For 11 crystals of space group P4/mmm that contain molybdenum, the table gives the elastic constant C12 and shear modulus as calculated with EAM in LAMMPS.

```
crystal,C12 (GPa),shear modulus (GPa)
W3Mo,199,149
Ta5W4Mo,184,100
FePt2Mo,128,49
Ta4WMo5,177,96
Ta3WMo2,175,92
Ta5Mo3,169,81
Ta5CoMo4,167,78
TaW2Mo,178,123
Ta3Mo,131,76
CoMo3,121,99
TiTaW2Mo4,172,109
```

At the top of the range for shear modulus stands W3Mo with 149 GPa. At the bottom stands FePt2Mo with 49 GPa. In most cases, a higher shear modulus goes together with a higher elastic constant C12. The tendency does not hold for CoMo3 and Ta5Mo3. With 99 GPa against 81 GPa, CoMo3 has the higher shear modulus, yet its elastic constant C12 (121 GPa) is lower than that of Ta5Mo3 (169 GPa). Averaging the shear modulus gives 112 GPa over the 6 crystals that contain tungsten and 77 GPa over the others.